The table below holds the bulk modulus and Poisson's ratio of 12 crystals that contain selenium, obtained from LDA calculations performed in GPAW.

| crystal | structure | bulk modulus (GPa) | Poisson's ratio |
|---|---|---|---|
| HfSe2 | CdI2 type | 36 | 0.19 |
| Li2Se | antifluorite | 39 | 0.20 |
| SiSe2 | CdI2 type | 43 | 0.22 |
| LiGaSe2 | I-42d | 43 | 0.32 |
| LaY3Se4 | Pm-3m | 89 | 0.33 |
| MgZn2Se3 | Imm2 | 64 | 0.33 |
| Zn3HgSe4 | P-43m | 69 | 0.33 |
| ZnCdSe2 | P-4m2 | 65 | 0.34 |
| Cd2TeSe | P-4m2 | 52 | 0.36 |
| Na3PSe4 | I-43m | 28 | 0.36 |
| Cd3HgTe2Se2 | Pmm2 | 52 | 0.37 |
| Na3BiSe4 | I-43m | 24 | 0.39 |

The highest bulk modulus belongs to LaY3Se4 (89 GPa), the lowest to Na3BiSe4 (24 GPa). Knowing the bulk modulus of a crystal in this table says little about its Poisson's ratio. A mean bulk modulus of 66 GPa is found for the 3 crystals that contain zinc, against 45 GPa for all others.